Density and volume per atom for a set of crystals of space group R-3

Using PBE+D3(BJ) as implemented in the unnamed code, the density and volume per atom of 12 crystals of space group R-3 were calculated. The results are shown below. The mean atomic mass is included for comparison. It follows from the formula and was not calculated.

| crystal | density (g/cm³) | mean atomic mass (u) | volume per atom (Å³) |
|---|---|---|---|
| TiBiO3 | 7.5 | 61.0 | 13.5 |
| SbI3 | 5.2 | 125.6 | 40.4 |
| Pt2SnSe6 | 8.4 | 109.2 | 21.6 |
| CaS3N | 2.6 | 30.1 | 18.9 |
| RuBiO3 | 8.1 | 71.6 | 14.7 |
| CdSnO3 | 7.0 | 55.8 | 13.2 |
| TiCl3 | 2.8 | 38.6 | 22.5 |
| Zr2HfSe6 | 6.3 | 92.8 | 24.3 |
| ZnSnO3 | 6.6 | 46.4 | 11.6 |
| CaPTe3 | 4.8 | 90.8 | 31.6 |
| TiBr3 | 4.5 | 71.9 | 26.6 |
| AgBiP2Se6 | 5.7 | 85.3 | 24.7 |

Crystals with a higher mean atomic mass mostly also have a larger volume per atom. Pt2SnSe6 goes against this trend. Its mean atomic mass is higher than that of TiBr3, 109.2 u against 71.9 u. Yet its volume per atom is smaller, 21.6 Å³ against 26.6 Å³.